The substitution energy and distance to the site's neighbours of 7 lutetium-doped crystals are shown below. They were computed with the unnamed code at the r2SCAN level.

```
crystal	crystal structure	defect	substitution energy (eV)	mean distance to neighbours (Å)
VO2	P4_2/mnm	Lu-doped, cell of 24 atoms	-1.777	2.1557
MoP	WC type	Lu-doped, cell of 36 atoms	-0.154	2.5671
YC2	I4/mmm	Lu-doped, cell of 24 atoms	0.210	2.5924
Pt	fcc	Lu-doped, cell of 36 atoms	-4.225	2.8074
LaInPd2	P6_3/mmc	Lu-doped, cell of 32 atoms	0.146	3.0224
Y3Ge5	P-62c	Lu-doped, cell of 32 atoms	0.391	3.0863
La2Mg17	R-3m	Lu-doped, cell of 38 atoms	1.175	3.7459
```

Among these crystals, the substitution energy is highest for Lu-doped La2Mg17 and lowest for Lu-doped Pt. The values are 1.175 eV and -4.225 eV. The substitution energy and the distance to the site's neighbours tend to rise together. A higher substitution energy usually goes with a larger distance to the site's neighbours. Lu-doped MoP goes against this tendency when set beside Lu-doped Pt. Its substitution energy is higher (-0.154 eV against -4.225 eV). Its distance to the site's neighbours is smaller (2.5671 Å against 2.8074 Å). The energies refer to neutral defects, with atoms exchanged with the pure elements.